Computed distance to the site's neighbours, change in volume per atom, maximum gap near the Fermi level and substitution energy for selected silver-doped crystals

For this exercise, the distance to the site's neighbours, change in volume per atom, maximum gap near the Fermi level and substitution energy of 11 silver-doped crystals were calculated with PBEsol, using the unnamed plane-wave code, and collected in the table below.

```
crystal   crystal structure                      defect  mean distance to neighbours (Å)  change in volume (%)  max. gap near the Fermi level (eV)  substitution energy (eV)
Ta2O5                  C2/c  Ag-doped, cell of 28 atoms                             2.01                −0.888                                2.25                    12.799
SrTiO3               I4/mcm  Ag-doped, cell of 40 atoms                             2.03                 1.075                                0.76                    11.004
LaAlO3                 R-3c  Ag-doped, cell of 40 atoms                             2.09                 3.495                                2.82                     9.844
MgZn5O6                P3m1  Ag-doped, cell of 36 atoms                             2.21                 1.442                                0.59                     3.893
Sc4C3                 I-43d  Ag-doped, cell of 28 atoms                             2.25                −0.634                                0.28                     3.719
MgHgS2                   Cm  Ag-doped, cell of 32 atoms                             2.47                −0.064                                0.86                     3.541
BeSe            zinc blende  Ag-doped, cell of 54 atoms                             2.48                 1.645                                2.09                     2.736
CaSO4                  Cmcm  Ag-doped, cell of 48 atoms                             2.50                −0.240                                5.03                     8.622
MnGa2Se4                I-4  Ag-doped, cell of 35 atoms                             2.58                −0.389                                0.61                     0.723
LiCl              rock salt  Ag-doped, cell of 54 atoms                             2.66                 1.403                                4.39                     3.135
ZnTe               wurtzite  Ag-doped, cell of 36 atoms                             2.70                 0.262                                1.16                     1.162
```

Of all entries, Ag-doped Ta2O5 had the highest substitution energy (12.799 eV) and Ag-doped MnGa2Se4 the lowest substitution energy (0.723 eV). As a rule, though not without exceptions, the crystals with the larger distance to the site's neighbours were those with the lower substitution energy. This did not hold for Ag-doped CaSO4 and Ag-doped Sc4C3. Although the distance to the site's neighbours was larger for Ag-doped CaSO4 (2.50 Å) than for Ag-doped Sc4C3 (2.25 Å), the substitution energy of Ag-doped CaSO4 (8.622 eV) was higher than that of Ag-doped Sc4C3 (3.719 eV). Averaged over the 5 crystals that contain oxygen, the substitution energy was 9.232 eV. The remaining crystals averaged 2.503 eV. A useful comparison was that of Ag-doped BeSe with Ag-doped CaSO4. Their distances to the site's neighbours of 2.48 Å and 2.50 Å were almost equal, while their substitution energies of 2.736 eV and 8.622 eV were not.

The defects were neutral, and their energies were for atoms exchanged with the pure elements.